**Nitrogen vacancies in crystals that contain nitrogen: computed maximum atomic spin moment and maximum shift of a host atom**

The table summarizes the maximum atomic spin moment and maximum shift of a host atom computed for 15 nitrogen vacancies in crystals that contain nitrogen, using the r2SCAN method as implemented in VASP.

```
crystal     crystal structure                                              defect  max. spin moment of an atom (μB)  max. shift of a host atom (Å)
AlN               zinc blende                         N vacancy, cell of 53 atoms                              0.03                           0.00
Ga3In2N5                  R3m           N vacancy (site 2 of 5), cell of 29 atoms                              0.10                           0.29
Ge3N4                    P31c           N vacancy (site 2 of 4), cell of 27 atoms                              0.14                           0.09
Hf3Si3N8                   C2           N vacancy (site 3 of 4), cell of 27 atoms                              0.30                           0.22
Al5InN6                    Cm           N vacancy (site 3 of 6), cell of 35 atoms                              0.10                           0.14
ZrSi4GeN8                 I-4          N vacancy (next to 2 Si), cell of 27 atoms                              0.16                           0.32
Si3Sn3N8                   C2           N vacancy (site 3 of 4), cell of 27 atoms                              0.17                           0.38
BaC2S2N2                 C2/c                         N vacancy, cell of 27 atoms                              0.34                           0.76
AlGaB2N4                 Amm2  N vacancy (next to 2 Al and 2 B), cell of 31 atoms                              0.17                           0.24
Si3N4                   I-43d                         N vacancy, cell of 27 atoms                              0.10                           0.07
Zr3Si3N8                   R3          N vacancy (next to 1 Si), cell of 27 atoms                              0.24                           0.50
ScAl3Ga4N8                 Pm           N vacancy (site 1 of 8), cell of 31 atoms                              0.12                           0.13
AlBN2                     R3m           N vacancy (next to 1 B), cell of 27 atoms                              0.23                           0.55
AlGaB4N6                   Pm           N vacancy (site 3 of 6), cell of 23 atoms                              0.31                           0.18
HfSi5N8                   I-4          N vacancy (next to 2 Si), cell of 27 atoms                              0.18                           0.33
```

Crystals with a larger maximum shift of a host atom tend to show a larger maximum atomic spin moment as well. One counterexample is found in the N vacancy in Si3Sn3N8, whose maximum shift of a host atom is larger than that of the N vacancy in AlGaB4N6 (0.38 Å against 0.18 Å) while its maximum atomic spin moment is smaller (0.17 μB against 0.31 μB). The upper end of the maximum shift of a host atom range is occupied by the N vacancy in BaC2S2N2 (0.76 Å) and the lower end by the N vacancy in AlN (0.00 Å).